**Table of change in volume per atom and distance to the site's neighbours for platinum-doped crystals**

The change in volume per atom and distance to the site's neighbours of 12 platinum-doped crystals were calculated with PBE in VASP and are tabulated below.

| crystal | crystal structure | defect | change in volume (%) | mean distance to neighbours (Å) |
|---|---|---|---|---|
| CoNiSi4 | P4/mmm | Pt-doped, cell of 24 atoms | 3.193 | 2.463 |
| CoSi | P2_13 | Pt-doped, cell of 32 atoms | 2.109 | 2.616 |
| Al3Pd2 | P-3m1 | Pt-doped, cell of 30 atoms | 0.020 | 2.712 |
| Mn2BiSbO6 | R3 | Pt-doped, cell of 30 atoms | 2.334 | 2.064 |
| Cu | fcc | Pt-doped, cell of 27 atoms | 1.441 | 2.611 |
| Ti2Al3Ru3 | P-4m2 | Pt-doped, cell of 32 atoms | 0.457 | 2.808 |
| InTlCu2Se4 | I-4 | Pt-doped, cell of 32 atoms | 1.093 | 2.473 |
| NiAg | R-3m | Pt-doped, cell of 32 atoms | -0.117 | 2.695 |
| ScCu2 | I4/mmm | Pt-doped, cell of 27 atoms | 0.877 | 2.764 |
| Al4CuIr | R-3m | Pt-doped, cell of 24 atoms | 0.289 | 2.568 |
| PdPb2 | I4/mcm | Pt-doped, cell of 24 atoms | 0.088 | 3.004 |
| HfPd2 | I4/mmm | Pt-doped, cell of 27 atoms | 0.113 | 2.850 |

Among these crystals the change in volume per atom is largest for Pt-doped CoNiSi4 (3.193 %) and smallest for Pt-doped NiAg (-0.117 %). In most cases the change in volume per atom is smaller where the distance to the site's neighbours is larger. The tendency does not hold for Pt-doped Ti2Al3Ru3 and Pt-doped NiAg: the distance to the site's neighbours of Pt-doped Ti2Al3Ru3 is larger (2.808 Å against 2.695 Å), while its change in volume per atom is larger (0.457 % against -0.117 %). Crystals that contain palladium, 3 in number, average a change in volume per atom of 0.074 %, the others 1.297 %.